### Calculated surface energy and mean nearest-neighbour distance of films with (110) faces that contain cadmium

This table gives calculated values of the surface energy and mean nearest-neighbour distance for 10 films with (110) faces that contain cadmium. The calculations were carried out with PET-OMat-S in UPET 0.3.1.

```
crystal       crystal structure    film  surface energy (J/m²)  mean nearest-neighbour distance (Å)
CdGeP2(110)               I-42d   4.0 Å                    0.5                                 2.33
Cd3SeS2(110)             Cmc2_1  12.6 Å                    0.3                                 2.55
CdSnAs2(110)              I-42d   8.6 Å                    0.4                                 2.64
ZnCdPt2(110)             P4/mmm   4.1 Å                    1.2                                 2.72
ZnCdSb4(110)               F222   6.9 Å                    0.4                                 2.74
CdRh2Sn(110)            Heusler   4.5 Å                    1.0                                 2.75
Ti2Cd(110)               I4/mmm   4.1 Å                    1.4                                 2.80
CdTe(110)           zinc blende  11.7 Å                    0.2                                 2.83
Cd(110)                  I4/mmm  13.6 Å                    0.3                                 2.99
ZrCd2(110)               I4/mmm   6.6 Å                    1.1                                 3.04
```

The values of surface energy span the interval between CdTe(110), at 0.2 J/m², and Ti2Cd(110), at 1.4 J/m². In this table, the mean nearest-neighbour distance and the surface energy show no clear relation to each other. A similar mean nearest-neighbour distance does not guarantee a similar surface energy. For ZnCdPt2(110) the two values are 2.72 Å and 1.2 J/m², and for ZnCdSb4(110) they are 2.74 Å and 0.4 J/m².